Point defects in crystals that contain platinum: substitution energy, distance to the site's neighbours and density of states near the Fermi level

For 6 point defects in crystals that contain platinum, substitution energy, distance to the site's neighbours and density of states near the Fermi level were calculated with BEEF-vdW in VASP and are tabulated below.

```
crystal  crystal structure                      defect  substitution energy (eV)  mean distance to neighbours (Å)  DOS within 0.4 eV of the Fermi level (states/eV per atom)
PtSi                  Pnma  Re-doped, cell of 32 atoms                     0.538                             2.67                                                      0.256
Al3Pt2               P-3m1  In-doped, cell of 45 atoms                     1.440                             2.72                                                      0.207
CuPt7                Fm-3m  Au-doped, cell of 32 atoms                     0.493                             2.82                                                      1.239
PtSn2             fluorite  Ni-doped, cell of 24 atoms                     0.816                             2.78                                                      0.414
AuPt                  R-3m  Ni-doped, cell of 32 atoms                     0.291                             2.85                                                      0.767
Al2Pt         antifluorite  Zn-doped, cell of 24 atoms                     0.742                             2.63                                                      0.400
```

- The distance to the site's neighbours is largest for Ni-doped AuPt, at 2.85 Å, and smallest for Zn-doped Al2Pt, at 2.63 Å.
- Where the distance to the site's neighbours is larger, the density of states near the Fermi level is usually higher too.
- One departure: In-doped Al3Pt2 exceeds Zn-doped Al2Pt in distance to the site's neighbours (2.72 Å against 2.63 Å), while its density of states near the Fermi level of 0.207 states/eV per atom is lower than the 0.400 states/eV per atom of Zn-doped Al2Pt.

Defect energies are for neutral defects, with atoms exchanged with the pure elements.